### Crystals of space group R3: effective hole mass, formation energy and minimum direct gap

Listed below are 18 crystals of space group R3 with their effective hole mass, formation energy and minimum direct gap, all calculated in VASP with PBEsol.

```
crystal,hole mass (mₑ),formation energy (eV/atom),minimum direct gap (eV)
Ga5InAs4P2,0.1,-0.2942,0.4
AlGa5As6,0.1,-0.3241,0.6
ScAl2InS6,1.0,-1.1454,2.1
Sc3SbO6,3.2,-2.9944,2.7
Zn3Al2S6,1.1,-0.9225,2.6
MgCdGePbO6,1.8,-1.5852,0.7
In3AsO6,2.5,-1.4509,2.2
AlGa4InP6,0.3,-0.3815,1.2
Li7TaO6,1.1,-2.2681,4.7
Cd3SeS2,0.3,-0.5954,0.8
Si5SnC6,0.6,-0.0513,2.5
LiSn2BiO6,1.7,-1.6516,2.7
Al2SiSnO6,1.7,-2.4252,2.3
ScAl2Ga5O12,2.2,-2.4436,3.5
Hf3Si3N8,1.5,-1.3025,2.7
Al2Ga3InP6,0.3,-0.4114,1.3
LuYScAlO6,1.9,-3.4263,4.5
Sc3In3WO12,1.8,-2.5615,3.0
```

Where the minimum direct gap is larger, the formation energy is usually lower. Compared with MgCdGePbO6, Si5SnC6 has the larger minimum direct gap (2.5 eV against 0.7 eV) and still the higher formation energy (-0.0513 eV/atom against -1.5852 eV/atom). Li7TaO6 and Sc3SbO6 form a further exception: Li7TaO6 has the larger minimum direct gap (4.7 eV against 2.7 eV), yet its formation energy is higher than that of Sc3SbO6 (-2.2681 eV/atom against -2.9944 eV/atom). Averaged over the 3 crystals that contain phosphorus, the minimum direct gap is 1.0 eV, against 2.5 eV for the rest.